Lattice parameter a, density and density of states near the Fermi level of crystals of space group Pmmm that contain sulfur

For 10 crystals of space group Pmmm that contain sulfur, we calculated the lattice parameter a, density and density of states near the Fermi level with PBEsol as implemented in GPAW. The mean atomic mass in the table is not a result of the calculations. It follows directly from the chemical formula.

| crystal | a (Å) | mean atomic mass (u) | density (g/cm³) | DOS within 0.2 eV of the Fermi level (states/eV per atom) |
|---|---|---|---|---|
| Cd4TeSeS2 | 3.95 | 90.04 | 6.753 | 0.17 |
| Hg2Sn2Te3S | 4.19 | 131.68 | 8.056 | 0.38 |
| Sc2ZrAs2S2 | 5.17 | 56.44 | 4.548 | 0.39 |
| Hg4TeSeS2 | 4.00 | 134.13 | 9.746 | 0.43 |
| Mg2Sn2Te3S | 4.18 | 87.61 | 5.466 | 0.10 |
| Na6CS | 4.84 | 22.75 | 1.438 | 0.30 |
| Ba2AuSbS4 | 4.18 | 90.20 | 5.354 | 0.28 |
| Ge3SnS4 | 3.84 | 58.10 | 4.788 | 0.04 |
| Cd2Sn2Te3S | 4.20 | 109.64 | 6.765 | 0.22 |
| NiS3 | 3.40 | 38.72 | 4.646 | 0.49 |

Sc2ZrAs2S2 shows the largest lattice parameter a, 5.17 Å. At the other end, NiS3 has the smallest lattice parameter a, 3.40 Å. The data give no clear sign that the density depends on the lattice parameter a.